## Calculated formation energy, lattice parameter a and density for crystals of space group P4/mbm that contain oxygen

Calculated formation energy, lattice parameter a and density for 9 crystals of space group P4/mbm that contain oxygen (MACE-MPA-0+D3(BJ), MACE 0.3.16). The column of mean atomic mass was worked out from the formulae, not calculated.

```
crystal,mean atomic mass (u),formation energy (eV/atom),a (Å),density (g/cm³)
SrZrO3,45.37,-3.47,5.798,5.3
Sr2ZrHfO6,54.09,-3.56,5.771,6.5
SrHfO3,62.82,-3.64,5.744,7.6
Sr2HfTiO6,49.76,-3.51,5.634,6.4
SrTiO3,36.70,-3.39,5.542,5.1
NaNbO3,32.78,-2.61,5.519,4.5
NaTaO3,50.39,-2.86,5.502,7.0
NaSbO3,38.55,-1.80,5.419,5.5
LiTaO3,47.18,-2.82,5.391,6.8
```

The lattice parameter a broadly runs against the formation energy: a higher formation energy usually comes with a smaller lattice parameter a. The trend fails for SrZrO3 and SrHfO3. Although the formation energy of SrZrO3 is higher (-3.47 eV/atom, against -3.64 eV/atom), its lattice parameter a is larger, at 5.798 Å against 5.744 Å. The 5 crystals that contain strontium have a mean lattice parameter a of 5.698 Å, the others one of 5.458 Å. Moving one element down its group gives SrTiO3 5.542 Å, SrZrO3 5.798 Å, SrHfO3 5.744 Å, with the lattice parameter a changing direction along the way. The largest lattice parameter a in the table is that of SrZrO3 (5.798 Å), the smallest that of LiTaO3 (5.391 Å).